## Computed Drude plasma energy, product of resistivity and mean free path and density for crystals of space group Immm

Calculations with PBEsol, performed in VASP 6.6.1, provide the Drude plasma energy, product of resistivity and mean free path and density of the 14 crystals of space group Immm shown below.

| crystal | Drude plasma energy (eV) | resistivity × mean free path (×10⁻¹⁶ Ω m²) | density (g/cm³) |
|---|---|---|---|
| La2YSe3 | 5.360 | 12.287 | 6.465 |
| Hf2TiN3 | 7.468 | 7.276 | 11.507 |
| Zr2AlSi2 | 4.177 | 15.867 | 5.217 |
| TiV2C3 | 5.032 | 9.141 | 5.657 |
| Nb2VC3 | 6.255 | 7.603 | 7.311 |
| Y3Sb2P | 2.725 | 46.924 | 5.688 |
| LaY2Se3 | 5.476 | 12.114 | 6.267 |
| TiMo3 | 6.427 | 7.979 | 9.116 |
| HfNbB4 | 6.647 | 9.581 | 9.271 |
| Nb2CoSi2 | 3.566 | 13.445 | 7.210 |
| Ni2Pd | 6.678 | 4.582 | 10.416 |
| RuP2 | 5.180 | 13.552 | 6.181 |
| Ti2NbC3 | 5.250 | 11.162 | 6.042 |
| Y3Se2S | 5.294 | 13.594 | 5.703 |

In most cases, a crystal with a higher Drude plasma energy than another also has the higher density of the two. Compared with Nb2CoSi2, Y3Se2S has a higher Drude plasma energy (5.294 eV versus 3.566 eV) but a lower density (5.703 g/cm³ versus 7.210 g/cm³), contrary to the general pattern.

The 4 crystals that contain yttrium have a mean density of 6.031 g/cm³, compared with 7.793 g/cm³ for the rest. Among these crystals, Hf2TiN3 shows the highest density (11.507 g/cm³), while Zr2AlSi2 shows the lowest (5.217 g/cm³).